I ran LDA (VWN) calculations in FLEUR for 12 crystals with the zinc-blende structure and collected their minimum direct gaps in the table below. Before these calculations, all structures had been relaxed with PBEsol. Mean atomic mass is fixed by the formula, so it is not a result of these calculations.

```
crystal  minimum direct gap (eV)  mean atomic mass (u)
AlN                        4.170                    20
AlP                        3.048                    29
GaN                        1.777                    42
BAs                        3.252                    43
BeSe                       4.174                    44
ZnS                        1.981                    49
AlAs                       1.761                    51
MgSe                       2.408                    52
TiGe                       0.152                    60
SnC                        0.818                    65
InP                        0.424                    73
AlSb                       1.302                    74
```

I find the largest minimum direct gap for BeSe, 4.174 eV, and the smallest minimum direct gap for TiGe, 0.152 eV. Mean atomic mass and minimum direct gap broadly move in opposite directions. Most crystals with a higher mean atomic mass have a smaller minimum direct gap. I find that BeSe and AlP break the tendency. BeSe has the higher mean atomic mass (44 u to 29 u), while its minimum direct gap, 4.174 eV, is larger than that of AlP, 3.048 eV. In AlN 4.170 eV, AlP 3.048 eV, AlAs 1.761 eV, AlSb 1.302 eV, where a single element is replaced by the next one down its group each time, the minimum direct gap decreases throughout.